### Crystals of three elements and their computed elastic constant C33 and longitudinal speed of sound

The values of elastic constant C33 and longitudinal speed of sound below were calculated, not measured. They cover 12 crystals of three elements and were obtained with LDA in CP2K.

| crystal | C33 (GPa) | longitudinal speed of sound (km/s) |
|---|---|---|
| TlBiS2 (P6_3/mmc) | 77 | 3.3 |
| CdSnAs2 (I-42d) | 81 | 4.0 |
| In2SbP (P-4m2) | 81 | 4.1 |
| SiGeSn2 (P-4m2) | 101 | 4.7 |
| InAlSb2 (P3m1) | 106 | 4.1 |
| ZnPbP2 (I-42d) | 109 | 4.5 |
| Al4AsP3 (I-42m) | 128 | 7.3 |
| AlInS3 (R32) | 151 | 6.0 |
| Ga7AsP6 (R3m) | 180 | 6.0 |
| ZrGeO4 (I-4m2) | 273 | 7.1 |
| AlGa2N3 (I-4m2) | 285 | 8.2 |
| Al3BiO6 (R3) | 330 | 7.1 |

Sorting by the elastic constant C33 roughly sorts the crystals by the longitudinal speed of sound as well, in the same direction. Ga7AsP6 and Al4AsP3 go against the tendency. The elastic constant C33 is higher for Ga7AsP6, at 180 GPa against 128 GPa. Its longitudinal speed of sound is still lower, at 6.0 km/s against 7.3 km/s. AlGa2N3 has the highest longitudinal speed of sound in the table, at 8.2 km/s. TlBiS2 has the lowest, at 3.3 km/s.